### Computed net spin moments per atom of crystals that contain lithium

For 13 crystals that contain lithium, the following table gives the net spin moments per atom. These values come from calculations with r2SCAN, carried out in VASP 6.6.1. Before these calculations, the crystal structures had been relaxed with a different method, namely PBE+U. Mean atomic mass is included for comparison, but it comes from the formula and not from the calculations.

| crystal | structure | net moment per atom (μB) | mean atomic mass (u) |
|---|---|---|---|
| LiMnNi4O8 | I-4m2 | 0.572 | 30.33 |
| Li2MnNi2O6 | C2 | 0.454 | 25.65 |
| LiNi2P2O8 | P2_1/c | 0.231 | 24.17 |
| Li5MnCo4O10 | C2/m | 0.200 | 24.27 |
| Li6CoB4O10 | P-1 | 0.143 | 14.47 |
| Li3Co3RuO8 | R-3m | 0.133 | 28.45 |
| Li4VO4 | Cmcm | 0.111 | 15.86 |
| Li4Ti3V2O12 | P-3 | 0.095 | 22.15 |
| Li2Co2Ge2O7 | Ama2 | 0.000 | 29.92 |
| Rb2LiVF6 | R-3m | 0.000 | 34.28 |
| SrLiV2F11 | I4/m | 0.000 | 27.03 |
| RbLiCoO2 | Cccm | 0.000 | 36.67 |
| K2Li4Mn2O5 | P2_1/c | 0.000 | 22.76 |

In this table, the mean atomic mass and the net spin moment per atom show no clear relation to each other. LiMnNi4O8 and Li2Co2Ge2O7 have nearly the same mean atomic mass, 30.33 u and 29.92 u, yet their net spin moment per atom differs clearly, at 0.572 μB and 0.000 μB respectively.